The table below lists the formation energy and mean nearest-neighbour distance of 6 crystals that contain antimony. All values were calculated with PET-MAD-S 1.6 in UPET 0.3.1.

<table>
<tr><th>crystal</th><th>formation energy (eV/atom)</th><th>mean nearest-neighbour distance (Å)</th></tr>
<tr><td>AlGaBi2Sb4 (I-42m)</td><td>0.10</td><td>2.780</td></tr>
<tr><td>Nb3Sb (Pm-3n)</td><td>-0.36</td><td>2.723</td></tr>
<tr><td>In2SbP (Cm)</td><td>-0.27</td><td>2.627</td></tr>
<tr><td>GaIn2Sb3 (I-4m2)</td><td>-0.22</td><td>2.755</td></tr>
<tr><td>Ag3SbTe4 (C2/m)</td><td>-0.07</td><td>2.868</td></tr>
<tr><td>AlSb (rock salt)</td><td>0.04</td><td>2.864</td></tr>
</table>

Among these crystals, Ag3SbTe4 reaches the largest mean nearest-neighbour distance. The crystal with the smallest mean nearest-neighbour distance is In2SbP. As a rule, a larger mean nearest-neighbour distance goes with a higher formation energy, though the rule need not hold for every pair. Compare Ag3SbTe4 with AlGaBi2Sb4. The mean nearest-neighbour distance is 2.868 Å for Ag3SbTe4 and 2.780 Å for AlGaBi2Sb4. The formation energy, however, is -0.07 eV/atom for Ag3SbTe4 and 0.10 eV/atom for AlGaBi2Sb4, so it is lower for Ag3SbTe4.